For 6 crystals that contain ruthenium, the table gives the density and volume per atom. These are calculated values, obtained with PBEsol in VASP 6.6.1. The mean atomic mass in the table is taken from the formula, not from the calculations.

```
crystal	structure	density (g/cm³)	mean atomic mass (u)	volume per atom (Å³)
Ti3RuO8	Cmmm	5.0	31.1	10.4
RuS2	Pa-3	6.3	55.1	14.5
ScRu3	Cu3Au type	9.9	87.0	14.6
YbRu3B2	P6/mmm	10.8	83.0	12.8
Al6Ru	Cmcm	4.0	37.6	15.6
LaRuSi3	I4mm	6.1	64.8	17.7
```

By and large, the density and the mean atomic mass rise together here: where the density is higher, the mean atomic mass is usually higher too. Ti3RuO8 runs against this trend. Its density is higher than that of Al6Ru (5.0 g/cm³ against 4.0 g/cm³), yet its mean atomic mass is lower (31.1 u against 37.6 u). The volume per atom of Al6Ru is 15.6 Å³, that of Ti3RuO8 only 10.4 Å³. This is why Al6Ru ends up less dense although its atoms are heavier, since density is mass per atom over volume per atom. The density spans a range from 4.0 g/cm³ for Al6Ru up to 10.8 g/cm³ for YbRu3B2, which mark the lowest and highest values in the set.